# Formation energy and elastic constant C13 of crystals of space group R-3m that contain oxygen

The table below lists the formation energy and elastic constant C13 of 9 crystals of space group R-3m that contain oxygen, all calculated with SevenNet-0+D3(BJ) in SevenNet.

```
crystal     formation energy (eV/atom)  C13 (GPa)
Zr3Hf2O10                       -3.470        189
Y4HfSi3O14                      -3.314        169
Y4HfGe3O14                      -2.963        141
Y4Zr3HfO14                      -3.548        120
TiSiO4                          -2.825         90
SnSiO4                          -1.848         78
Cs2CdTe2O6                      -1.419         24
Cs2CdS2O6                       -1.650         14
RbKSn2O3                        -1.543          2
```

On the whole, crystals with a higher elastic constant C13 have a lower formation energy, though not every pair follows this. Not every crystal fits, though. Y4HfSi3O14 has a higher elastic constant C13 than Y4Zr3HfO14 (169 GPa against 120 GPa), yet a higher formation energy (-3.314 eV/atom against -3.548 eV/atom). The mean formation energy is -3.324 eV/atom among the 4 crystals that contain hafnium, compared with -1.857 eV/atom among the rest. The formation energy ranges from -3.548 eV/atom for Y4Zr3HfO14 up to -1.419 eV/atom for Cs2CdTe2O6.